Given below are elastic constant C12, minimum optical phonon frequency and elastic constant C44 of 13 crystals of three elements, as calculated with MACE-MPA-0 using MACE.

| crystal | structure | C12 (GPa) | min. optical phonon at Γ (cm⁻¹) | C44 (GPa) |
|---|---|---|---|---|
| TiZn2Ni | Heusler | 117.17 | 130.14 | 101 |
| Ti4VN5 | R-3m | 134.13 | 124.80 | 176 |
| Co3HgC | Pm-3m | 118.89 | 114.46 | 73 |
| Al2CuRh3 | P4/mmm | 139.56 | 109.62 | 118 |
| TiVGe | P-62m | 122.05 | 100.85 | 95 |
| TaNb4N5 | P-6m2 | 277.85 | 82.15 | 132 |
| TiTa3Ru2 | P4/mmm | 180.26 | 68.96 | 76 |
| Ni3Ag2Au | P-3m1 | 98.80 | 60.65 | 26 |
| ZrS2O6 | Pa-3 | 56.25 | 57.57 | 24 |
| Ni3Cu3Sn2 | R3m | 114.20 | 46.79 | 20 |
| VMoAs2 | P-6m2 | 77.91 | 41.94 | 40 |
| In6SbAs5 | P3m1 | 35.54 | 23.59 | 16 |
| Ca2Co2O5 | P4/mmm | 160.84 | -103.23 | 30 |

Where the elastic constant C12 is higher, the elastic constant C44 is usually higher as well. The trend is not followed by Ca2Co2O5 and TiZn2Ni. The elastic constant C12 of Ca2Co2O5 is higher (160.84 GPa, against 117.17 GPa for TiZn2Ni), while the elastic constant C44 of Ca2Co2O5, at 30 GPa, is lower than the 101 GPa of TiZn2Ni.

Another exception is given by TiTa3Ru2 and Ti4VN5. The elastic constant C12 of TiTa3Ru2 is higher, at 180.26 GPa against 134.13 GPa, but its elastic constant C44 of 76 GPa is lower than that of Ti4VN5, which is 176 GPa. At 277.85 GPa, the elastic constant C12 of TaNb4N5 is the highest in the table. The lowest is that of In6SbAs5, at 35.54 GPa.

A negative entry in the frequency table stands for an imaginary frequency, which shows that this form of the structure is not stable.